Calculated minimum direct gaps for crystals that contain silver

The following minimum direct gaps of 15 crystals that contain silver were calculated with CP2K at the PBE level. All crystal structures are those relaxed with PBEsol before the present runs. Values of mean atomic mass come from the chemical formula rather than from the calculations.

```
crystal             mean atomic mass (u)  minimum direct gap (eV)
Ag8SO3 (P-42m)                        79                    0.213
Li2CuAgS2 (P-6m2)                     42                    0.247
Zn2InAgS4 (I-42m)                     60                    1.089
CsAgO (I4/mmm)                        86                    1.556
Na3AgO3 (P4_2/mnm)                    32                    1.621
KAg2PS4 (I-42m)                       52                    1.776
TlAg2PS4 (I-42m)                      72                    1.796
LiAg2PS4 (I-42m)                      48                    1.838
AgBiO2 (C2/m)                         87                    1.974
AgH2ClO (Cmcm)                        32                    2.008
Na2ScAgF6 (Fm-3m)                     31                    2.231
LiNb2AgO6 (R3)                        40                    2.251
Li3AgBr4 (R-3m)                       56                    3.005
LiAgCl2 (R-3m)                        46                    3.050
LaAgO2 (R-3m)                         70                    3.098
```

In this set, mean atomic masses and minimum direct gaps vary without any clear connection. For the 6 crystals that contain sulfur, the mean minimum direct gap comes to 1.160 eV, while the other crystals give 2.310 eV. The minimum direct gap ranges from 0.213 eV for Ag8SO3 to 3.098 eV for LaAgO2. These results do not tell whether each crystal can be prepared, and some of the structures exist only on paper.